## Values of density of states near the Fermi level and net spin moment per atom for crystals that contain iron

Calculations with LDA (VWN) in FLEUR yield the density of states near the Fermi level and net spin moment per atom of the 11 crystals that contain iron in the table. All structures used here had previously been relaxed with PBEsol.

```
crystal,structure,DOS within 0.2 eV of the Fermi level (states/eV per atom),net moment per atom (μB)
Fe2Pd,CdI2 type,1.16,1.903
Fe4N,Pm-3m,1.11,1.444
Fe2Ni,CdI2 type,1.38,1.719
Mn3Fe5,Cmm2,1.38,1.530
Fe2Co2Ni,R3m,1.35,1.589
Fe3Pb2,R-3m,0.62,1.245
Fe2Si,P-3m1,0.65,0.655
Fe2Pt,CdI2 type,1.21,1.895
MnFePdPt,Cmmm,1.14,1.740
MnFe2Ni2Pt3,Cmmm,1.04,1.374
FeNiB,Ima2,0.83,0.628
```

The net spin moment per atom and the density of states near the Fermi level tend to increase together across the table. The tendency does not hold for Fe2Pd and Mn3Fe5: the net spin moment per atom of Fe2Pd is larger (1.903 μB against 1.530 μB), but its density of states near the Fermi level, 1.16 states/eV per atom, is lower than that of Mn3Fe5, 1.38 states/eV per atom. The comparison of Fe3Pb2 with FeNiB runs counter to the tendency as well: a larger net spin moment per atom, 1.245 μB as opposed to 0.628 μB, goes with a density of states near the Fermi level that is lower, 0.62 states/eV per atom as opposed to 0.83 states/eV per atom. The series Fe2Ni 1.38 states/eV per atom, Fe2Pd 1.16 states/eV per atom, Fe2Pt 1.21 states/eV per atom changes one element down a group, but the density of states near the Fermi level neither rises nor falls throughout.